### Table of maximum zone-centre phonon frequency without LO shift, Young's modulus and Poisson's ratio for crystals of space group Pmm2

Using MACE, the maximum zone-centre phonon frequency without LO shift, Young's modulus and Poisson's ratio of 15 crystals of space group Pmm2 were calculated with MACE-MPA-0. The results are tabulated below.

| crystal | max. phonon at Γ, no LO shift (cm⁻¹) | Young's modulus (GPa) | Poisson's ratio |
|---|---|---|---|
| CaTi2PbO6 | 771.99 | 106.8 | 0.272 |
| Ca2ScNbO6 | 763.84 | 93.0 | 0.314 |
| Ti4TeO7 | 635.65 | 70.7 | 0.314 |
| HfTiNb2N4 | 606.93 | 421.0 | 0.266 |
| CrMoN2 | 536.37 | 424.8 | 0.295 |
| TaAlCo5Ru | 312.45 | 202.9 | 0.330 |
| TaNb3P4 | 293.98 | 292.1 | 0.263 |
| Zn4TeSeS2 | 279.93 | 62.3 | 0.313 |
| Ti2TaCo8Ni | 279.71 | 254.8 | 0.294 |
| MnFeNi6 | 270.70 | 217.6 | 0.304 |
| TaCo8NiW2 | 257.38 | 348.6 | 0.269 |
| MnFe2Ni6Pt3 | 255.57 | 251.4 | 0.297 |
| TiTaCo5Ru | 251.53 | 239.7 | 0.313 |
| Co2Ni6Pd3Pt | 242.60 | 214.6 | 0.317 |
| TaZn2SbAs4 | 221.17 | 38.3 | 0.398 |

The Poisson's ratio is highest for TaZn2SbAs4 and lowest for TaNb3P4, with values of 0.398 and 0.263 respectively. Crystals with a higher Poisson's ratio mostly have a lower Young's modulus. An exception is seen for TaAlCo5Ru and Zn4TeSeS2: TaAlCo5Ru has the higher Poisson's ratio of the two (0.330 against 0.313), yet its Young's modulus is higher (202.9 GPa against 62.3 GPa). The crystals CrMoN2 and Ti2TaCo8Ni have nearly the same Poisson's ratio (0.295 and 0.294) but clearly different values of Young's modulus (424.8 GPa and 254.8 GPa).

Calculations of this kind leave open whether all of these crystals can be made, and some of them exist only on paper.